# Crystals of two elements: electronic permittivity and band gap

Set: 8 crystals of two elements. Quantities: electronic permittivity and band gap. Source: revPBE calculations in the unnamed plane-wave code. The band gaps here come from revPBE. They are usually smaller than measured values.

| crystal | structure | electronic relative permittivity | band gap (eV) |
|---|---|---|---|
| MgTe | NiAs type | 8.83 | 0.93 |
| CaTe | rock salt | 6.39 | 1.71 |
| TiO2 | P4_2/mnm | 7.82 | 1.87 |
| CaSe | rock salt | 5.47 | 2.23 |
| Ta2O5 | Cmmm | 5.34 | 2.23 |
| HfO2 | fluorite | 5.28 | 3.79 |
| HfO2 | Pbca | 4.85 | 4.04 |
| HfO2 | P4_2/nmc | 5.02 | 4.72 |

In most cases, where the electronic permittivity is higher, the band gap is smaller. Compare TiO2 and CaTe. TiO2 has the higher electronic permittivity, 7.82 against 6.39. Its band gap, 1.87 eV, is still larger than the 1.71 eV of CaTe.

Among the 3 crystals that contain hafnium, the mean band gap is 4.18 eV. Among the others it is 1.79 eV. Of all entries, HfO2 (P4_2/nmc) shows the largest band gap, 4.72 eV. At the other end is MgTe, with 0.93 eV.